# Films with (11-20) faces: calculated surface energy and maximum atomic spin moment

The table below lists the surface energy and maximum atomic spin moment of 10 films with (11-20) faces. All values were calculated with PBEsol in VASP.

```json
[
  {"crystal": "NiCu(11-20)", "crystal structure": "R-3m", "film": "4.9 Å", "surface energy (J/m²)": 2.42, "max. spin moment of an atom (μB)": 0.4},
  {"crystal": "NiPt(11-20)", "crystal structure": "R-3m", "film": "9.4 Å", "surface energy (J/m²)": 2.37, "max. spin moment of an atom (μB)": 0.9},
  {"crystal": "Co3Ge2(11-20)", "crystal structure": "P-6m2", "film": "5.8 Å", "surface energy (J/m²)": 1.73, "max. spin moment of an atom (μB)": 1.1},
  {"crystal": "CoCu(11-20)", "crystal structure": "WC type", "film": "12.3 Å", "surface energy (J/m²)": 2.30, "max. spin moment of an atom (μB)": 1.8},
  {"crystal": "CoPd(11-20)", "crystal structure": "WC type", "film": "6.6 Å", "surface energy (J/m²)": 2.12, "max. spin moment of an atom (μB)": 2.0},
  {"crystal": "CoRh(11-20)", "crystal structure": "WC type", "film": "6.5 Å", "surface energy (J/m²)": 2.75, "max. spin moment of an atom (μB)": 2.0},
  {"crystal": "FePt(11-20)", "crystal structure": "R-3m", "film": "5.4 Å", "surface energy (J/m²)": 2.26, "max. spin moment of an atom (μB)": 3.0},
  {"crystal": "SrMn2As2(11-20)", "crystal structure": "P-3m1", "film": "4.0 Å", "surface energy (J/m²)": 0.88, "max. spin moment of an atom (μB)": 3.1},
  {"crystal": "EuZn2P2(11-20)", "crystal structure": "P-3m1", "film": "4.0 Å", "surface energy (J/m²)": 0.87, "max. spin moment of an atom (μB)": 6.6},
  {"crystal": "Gd2O3(11-20)", "crystal structure": "P-3m1", "film": "7.4 Å", "surface energy (J/m²)": 1.35, "max. spin moment of an atom (μB)": 6.8}
]
```

The surface energy ranged from 0.87 J/m² for EuZn2P2(11-20) to 2.75 J/m² for CoRh(11-20). A tendency was apparent for the surface energy to be lower in crystals whose maximum atomic spin moment was larger. This did not hold for CoRh(11-20) and Co3Ge2(11-20). The maximum atomic spin moment of CoRh(11-20), 2.0 μB, exceeded that of Co3Ge2(11-20), 1.1 μB, but the surface energy of CoRh(11-20) was higher, at 2.75 J/m² against 1.73 J/m².